### Lattice parameter a and lattice parameter b across crystals of space group Immm that contain nitrogen

Here are 8 crystals of space group Immm that contain nitrogen with their lattice parameter a and lattice parameter b. The values come from SevenNet-0 calculations run in SevenNet.

| crystal | a (Å) | b (Å) |
|---|---|---|
| Y2TaN3O | 3.920 | 4.04 |
| YSc2In2N5 | 3.308 | 4.69 |
| Zr4HfN5 | 3.251 | 4.60 |
| YSc2Ga2N5 | 3.206 | 4.58 |
| YSc2Al2N5 | 3.124 | 4.56 |
| Al3In2N5 | 3.050 | 4.50 |
| Ti4WN5 | 3.028 | 4.25 |
| YSc2B2N5 | 2.823 | 4.65 |

YSc2In2N5 has the largest lattice parameter b in the table at 4.69 Å, and Y2TaN3O the smallest at 4.04 Å. Within this table, knowing the lattice parameter a doesn't help much in guessing the lattice parameter b.

Splitting the table: 4 crystals contain scandium, and their mean lattice parameter b is 4.62 Å, against 4.35 Å for the remaining ones. The series YSc2B2N5 4.65 Å, YSc2Al2N5 4.56 Å, YSc2Ga2N5 4.58 Å, YSc2In2N5 4.69 Å swaps one element for the next one down the group, but the lattice parameter b follows no steady trend.